Table of maximum atomic spin moment and gap between filled and empty levels for point defects in crystals that contain aluminium

My calculations with r2SCAN in GPAW gave the maximum atomic spin moment and gap between filled and empty levels of the 6 point defects in crystals that contain aluminium shown in the table. Before these calculations, I had relaxed the crystal structures with PBEsol.

```
crystal	crystal structure	defect	max. spin moment of an atom (μB)	gap between filled and empty levels (eV)
AlGa5P6	P3m1	P vacancy (site 5 of 6), cell of 35 atoms	0.06	0.00
Al2Ga5As7	R3m	Ga vacancy (site 4 of 5), cell of 41 atoms	0.12	0.00
GaAlN2	R3m	Pb-doped, cell of 28 atoms	0.12	0.04
Al2Ga3P5	R3m	P vacancy (site 2 of 5), cell of 29 atoms	0.08	0.00
Al2AsP	R3m	As vacancy, cell of 27 atoms	0.15	0.20
GaAlP2	R3m	Ga-on-P antisite (next to 3 Al and 1 Ga), cell of 28 atoms	0.29	0.32
```

There is a rough trend in the table. The crystals with a larger gap between filled and empty levels usually also have a larger maximum atomic spin moment.